### Table of minimum direct gaps for crystals that contain hydrogen

For 11 crystals that contain hydrogen, the minimum direct gaps were calculated with WC using ABINIT. The results are given in the table. All crystal structures were relaxed beforehand with PBEsol. The mean atomic mass in the table is determined by the composition alone and is not an output of the calculations.

```
crystal,structure,minimum direct gap (eV),mean atomic mass (u)
InHO2,Pmn2_1,1.98,37.0
Mg3SbH3,Pm-3m,1.61,28.2
GaHO2,Pmn2_1,3.43,25.7
Mg3AsH3,Pm-3m,2.20,21.6
ScHO2,Pmn2_1,4.51,19.5
CuAgB2H8,P3m1,2.55,16.8
Mg3PH3,Pm-3m,2.51,15.3
K2MgH4,I4/mmm,3.77,15.2
AlHO2,Pmn2_1,6.08,15.0
Mg3H3N,Pm-3m,3.55,12.8
LiAgB2H8,P3m1,3.52,12.0
```

Of the crystals in the table, AlHO2 has the largest minimum direct gap (6.08 eV) and Mg3SbH3 the smallest minimum direct gap (1.61 eV). For most pairs of crystals in the table, the one with the higher mean atomic mass has the smaller minimum direct gap. An exception is ScHO2: its mean atomic mass is higher than that of LiAgB2H8 (19.5 u against 12.0 u), yet its minimum direct gap is larger (4.51 eV against 3.52 eV).